Listed are 7 films that contain germanium with their minimum direct gap, surface energy, electron affinity and ionisation energy, as calculated with r2SCAN in VASP.

| crystal | crystal structure | film | minimum direct gap (eV) | surface energy (J/m²) | electron affinity (eV) | ionisation energy (eV) |
|---|---|---|---|---|---|---|
| Ge2SiN4(010) | P2_1/m | 4.5 Å | 0.9 | 2.606 | 5.371 | 6.191 |
| SiGeSnN4(010) | P2_1/m | 7.9 Å | 0.5 | 2.012 | 5.407 | 5.865 |
| MgGeP2(010) | Pna2_1 | 8.2 Å | 1.8 | 0.699 | 4.051 | 5.709 |
| HgGeS(11-20) | P3m1 | 5.3 Å | 1.4 | 0.308 | 4.226 | 5.554 |
| Si3Ge2C(11-20) | P3m1 | 3.6 Å | 0.9 | 0.590 | 4.375 | 5.147 |
| Si2GeC(110) | I-42d | 3.5 Å | 1.3 | 1.041 | 4.254 | 5.136 |
| Sc2GeTe3Se(010) | Imm2 | 11.6 Å | 0.9 | 0.261 | 4.138 | 4.704 |

Crystals with a higher ionisation energy generally have a higher surface energy. HgGeS(11-20) departs from this: its ionisation energy is higher than that of Si2GeC(110) (5.554 eV against 5.136 eV), yet its surface energy is lower (0.308 J/m² against 1.041 J/m²).